For 8 crystals of three elements I calculated heat capacity at 300 K, density and elastic constant C33 with PET-OMAD-S. The runs were done in UPET 0.3.1, and the results are in the table.

\begin{tabular}{lrrr}
\hline
crystal & isobaric heat capacity at 300 K (J/(K·mol of atoms)) & density (g/cm³) & C33 (GPa) \\
\hline
SrBrF (P4/nmm) & 24.48 & 4.86 & 45.67 \\
LuCu2Si2 (I4/mmm) & 22.84 & 8.03 & 197.23 \\
Al2AsP (R-3m) & 23.44 & 3.91 & 140.16 \\
TlBiTe2 (R-3m) & 25.50 & 8.27 & 38.94 \\
Al3InP4 (I-42m) & 21.26 & 3.08 & 111.20 \\
LiNbO3 (R3c) & 19.41 & 4.67 & 226.44 \\
KHF2 (I4/mcm) & 18.74 & 2.43 & 46.80 \\
AgBiTe2 (R-3m) & 25.91 & 8.44 & 58.69 \\
\hline
\end{tabular}

Density tends to follow heat capacity at 300 K: the entries with a higher heat capacity at 300 K mostly show a higher density. SrBrF goes against this: its heat capacity at 300 K is higher than that of LuCu2Si2 (24.48 J/(K·mol of atoms) against 22.84 J/(K·mol of atoms)), yet its density is lower (4.86 g/cm³ against 8.03 g/cm³). Of all entries, AgBiTe2 has the highest heat capacity at 300 K, at 25.91 J/(K·mol of atoms). KHF2 has the lowest, at 18.74 J/(K·mol of atoms).